Films with (100) faces that contain oxygen, with computed mean nearest-neighbour distance and surface energy

For 8 films with (100) faces that contain oxygen, the mean nearest-neighbour distance and surface energy were calculated with PET-OMAD-S, using UPET, and the results are collected in the following table.

| crystal | crystal structure | film | mean nearest-neighbour distance (Å) | surface energy (J/m²) |
|---|---|---|---|---|
| SiGeO4(100) | P2_1 | 4.4 Å | 1.6520 | 0.5 |
| CoPdO2(100) | R-3m | 4.8 Å | 1.8681 | 1.3 |
| Co3Pd2PtO6(100) | C2/m | 9.8 Å | 1.8922 | 1.9 |
| RuO2(100) | rutile | 6.7 Å | 1.9037 | 1.7 |
| HfTiO4(100) | C2/m | 15.1 Å | 1.9396 | 1.0 |
| HfNbO4(100) | I-4m2 | 6.0 Å | 1.9432 | 0.9 |
| Na2LiCo3O6(100) | C2/m | 12.6 Å | 1.9550 | 0.9 |
| Mg5ZnO6(100) | C2/m | 6.3 Å | 2.0968 | 1.0 |

The largest mean nearest-neighbour distance in the table is found for Mg5ZnO6(100), at 2.0968 Å, and the smallest mean nearest-neighbour distance for SiGeO4(100), at 1.6520 Å. For the crystals listed here, the surface energy cannot be predicted from the mean nearest-neighbour distance in any clear way.